**Crystals of space group P6_3/mmc: calculated elastic constant C13, elastic constant C33 and mean nearest-neighbour distance**

The table contains 8 crystals of space group P6_3/mmc. For each crystal it shows the elastic constant C13, elastic constant C33 and mean nearest-neighbour distance, calculated with SevenNet-0 in SevenNet.

```
crystal   C13 (GPa)  C33 (GPa)  mean nearest-neighbour distance (Å)
Mn2Mo           201        291                                 2.45
ZrNi2Sb         108        211                                 2.61
LiTaSe2          28         94                                 2.65
ScTlS2           28         89                                 2.76
Ti2GaCo3        143        277                                 2.48
TaW3C2          151        188                                 2.27
Na2Te            10         28                                 3.20
MnNi2Sb          96        126                                 2.53
```

The table shows a tendency for the elastic constant C13 to decrease as the mean nearest-neighbour distance increases. Some crystals do not fit this tendency. Mn2Mo and TaW3C2 do not follow this tendency. Mn2Mo has the larger mean nearest-neighbour distance (2.45 Å against 2.27 Å), but its elastic constant C13 is higher (201 GPa against 151 GPa). The highest elastic constant C13 in the table belongs to Mn2Mo (201 GPa), and the lowest to Na2Te (10 GPa).